### Crystals of space group P-6m2: elastic constant C13 and density

For 15 crystals of space group P-6m2, the elastic constant C13 and density were calculated with PET-OMat-S, using UPET 0.3.1, and are given in the following table.

```
crystal	C13 (GPa)	density (g/cm³)
RbTiPBr2	16.1	3.542
ScZrInC	42.1	5.867
Fe2GeSn	42.4	7.722
Al6NiCu	52.1	3.881
Fe3Ge2	54.8	7.593
FeNiTeSe	56.1	7.592
Co3Ni2Cu3	77.5	8.271
Co9Mo	104.0	9.143
Co5Ru3	112.2	10.146
CoCuRu2	115.7	10.603
CoNi2Pd	117.3	9.688
Al5GaN6	123.0	3.913
TiTa8AlC6	134.4	12.658
Co4WMo	137.3	11.877
Nb5C2N3	144.1	7.743
```

A higher density goes, as a rule, with a higher elastic constant C13. A counterexample is provided by Co3Ni2Cu3 and Al5GaN6. The density is 8.271 g/cm³ for Co3Ni2Cu3 and 3.913 g/cm³ for Al5GaN6, so that of Co3Ni2Cu3 is higher. The elastic constant C13 is 77.5 GPa for Co3Ni2Cu3 and 123.0 GPa for Al5GaN6, so that of Co3Ni2Cu3 is lower. Of all crystals listed, TiTa8AlC6 has the highest density (12.658 g/cm³) and RbTiPBr2 the lowest (3.542 g/cm³).